Calculated ionisation energy, minimum direct gap and electron affinity for films that contain tin

Here are 10 films that contain tin. For each one we give the ionisation energy, minimum direct gap and electron affinity, calculated with SCAN in VASP 6.6.1. Before these calculations, the structures had been relaxed with PBE.

| crystal | crystal structure | film | ionisation energy (eV) | minimum direct gap (eV) | electron affinity (eV) |
|---|---|---|---|---|---|
| SnTe(001) | rock salt | 16.0 Å | 4.207 | 0.327 | 3.88 |
| Sn4PbTe5(110) | I4/mmm | 12.9 Å | 4.219 | 0.580 | 3.64 |
| GeSn2Te2Se(11-20) | P3m1 | 8.7 Å | 4.857 | 0.891 | 4.05 |
| GeSnTeS(11-20) | R3m | 8.3 Å | 4.988 | 1.152 | 3.98 |
| GeSnO4(010) | Cmmm | 13.3 Å | 7.814 | 1.188 | 6.69 |
| Si2Sn(100) | I-4m2 | 6.2 Å, H-capped | 4.805 | 1.200 | 3.61 |
| Sn2SeS(100) | Pmn2_1 | 8.2 Å | 5.265 | 1.208 | 4.12 |
| BeSnAs2(11-20) | R3m | 4.0 Å | 5.385 | 1.270 | 4.47 |
| SnO2(0001) | P3_221 | 10.6 Å | 7.843 | 2.083 | 5.77 |
| SnSiO4(100) | P-42_1m | 9.1 Å | 7.773 | 2.294 | 5.48 |

GeSnO4(010) has the largest electron affinity in the table, at 6.69 eV. Si2Sn(100) has the smallest electron affinity, at 3.61 eV. Crystals with a larger electron affinity tend to have a higher ionisation energy as well.

Compare SnTe(001) with Si2Sn(100). The electron affinity is 3.88 eV for SnTe(001) and 3.61 eV for Si2Sn(100). By the tendency, you would expect the opposite of what we find: the ionisation energy of SnTe(001) is lower, 4.207 eV against 4.805 eV. The 3 crystals that contain oxygen have a mean electron affinity of 5.98 eV. For the others the mean is 3.96 eV.